This table holds the calculated band gaps of 6 crystals that contain silver. The calculations were done in GPAW with local orbitals at the LDA level. All calculations start from structures relaxed beforehand with PBE+D3(BJ). Unlike the other columns, the mean atomic mass is simply worked out from the formula.

\begin{tabular}{lrrr}
\hline
crystal & structure & band gap (eV) & mean atomic mass (u) \\
\hline
AgSbBr2F2 & Pmn2\_1 & 1.695 & 71 \\
AgSbBr4 & P2/m & 1.054 & 92 \\
AgBiP2Se6 & R-3 & 1.029 & 85 \\
AgSbO2 & P4mm & 0.417 & 65 \\
AgPO2 & P4mm & 0.000 & 43 \\
AgAsO2 & P4mm & 0.000 & 54 \\
\hline
\end{tabular}

Crystals with a larger band gap mostly have a higher mean atomic mass as well. This does not hold for AgSbBr2F2 and AgSbBr4. The band gap of AgSbBr2F2 is larger (1.695 eV against 1.054 eV), but its mean atomic mass of 71 u is lower than the 92 u of AgSbBr4. If you take only the 3 crystals that contain oxygen, the mean band gap is 0.139 eV, compared with 1.259 eV for the rest.